### Calculated density of states near the Fermi level and formation energy of crystals that contain titanium

Listed below are the density of states near the Fermi level and formation energy of 9 crystals that contain titanium, as calculated with PBEsol in VASP. Unlike the other quantities, the mean atomic mass was not calculated but derived from the formula. Whether all of these crystals can be made is not shown by calculations of this kind, and several exist only on paper.

```
crystal                    mean atomic mass (u)  DOS within 0.2 eV of the Fermi level (states/eV per atom)  formation energy (eV/atom)
LaTiO3 (cubic perovskite)                    47                                                       0.39                      -3.331
SrHfTi2O6 (P4/mmm)                           46                                                       0.45                      -2.846
TiVO3 (cubic perovskite)                     29                                                       0.77                      -1.996
Ti2VW2N5 (I4mm)                              58                                                       0.48                      -1.048
ZrHf2TiSi4 (Pmm2)                            76                                                       0.42                      -0.570
ZrTi3Si2Ge2 (Pmm2)                           55                                                       0.48                      -0.562
ZrTiIr4 (F-43m)                             151                                                       1.08                      -0.533
TiAg (P-3m1)                                 78                                                       0.87                       0.033
HfTi2 (C2/m)                                 91                                                       1.61                       0.094
```

Values of the density of states near the Fermi level range from 0.39 states/eV per atom for LaTiO3 to 1.61 states/eV per atom for HfTi2. In most cases, the formation energy is higher where the density of states near the Fermi level is higher. An exception to this tendency is provided by TiVO3 and ZrHf2TiSi4: TiVO3 has the higher density of states near the Fermi level of the two (0.77 states/eV per atom against 0.42 states/eV per atom), yet its formation energy (-1.996 eV/atom) is lower than that of ZrHf2TiSi4 (-0.570 eV/atom).